We used VASP with PBE to calculate the work function and surface energy of 9 films that contain silicon. The table shows the values.

```
crystal         crystal structure    film  work function (eV)  surface energy (J/m²)
TaAlSiC(11-20)                R3m   7.6 Å                4.08                    1.8
WSiGe(010)                   Cmmm   4.0 Å                4.47                    1.8
Co2PtSi6(001)                Immm  17.3 Å                4.87                    1.7
MnNi2Si(110)              Heusler   8.1 Å                4.59                    1.5
HfIrSi2(100)               Pmn2_1  12.1 Å                4.46                    1.4
FeCo2Si(110)              Heusler   4.0 Å                4.72                    2.0
Pt2SiGe(010)               Pmn2_1  11.6 Å                4.75                    1.1
SiSnC2(110)                 I-42d   5.0 Å                4.88                    2.0
Ni3PdSi4(010)              P2_1/m   3.4 Å                4.52                    1.6
```

No clear relation between the work function and the surface energy is apparent in these data. The work function of WSiGe(010) (4.47 eV) is close to that of HfIrSi2(100) (4.46 eV). The surface energy, however, is 1.8 J/m² for WSiGe(010) and 1.4 J/m² for HfIrSi2(100).